### Computed values of band gap, formation energy, density and mean nearest-neighbour distance for crystals of space group I2_12_12_1

Calculations with PBEsol in GPAW yield the band gap, formation energy, density and mean nearest-neighbour distance of 8 crystals of space group I2_12_12_1, which the table collects.

```
crystal   band gap (eV)  formation energy (eV/atom)  density (g/cm³)  mean nearest-neighbour distance (Å)
In4As3P            0.00                       -0.21              5.4                                 2.59
CdSnAsP            0.00                       -0.09              5.3                                 2.56
InCuAsCl           0.00                       -0.23              5.0                                 2.41
InCuSeS            0.00                       -0.46              5.4                                 2.37
ZnGeAsP            0.77                       -0.16              4.8                                 2.37
ZnCdSeS            1.05                       -0.66              5.1                                 2.41
AlIn3P4            1.14                       -0.31              4.3                                 2.46
LiInSeS            1.87                       -0.89              4.0                                 2.47
```

On the whole, a higher density goes with a smaller band gap. ZnCdSeS and InCuAsCl depart from this pattern. The density is higher for ZnCdSeS (5.1 g/cm³) than for InCuAsCl (5.0 g/cm³), yet the band gap of ZnCdSeS, at 1.05 eV, is larger than the 0.00 eV found for InCuAsCl.

Some of these crystals exist only on paper, and calculations of this kind do not reveal which of them can be made.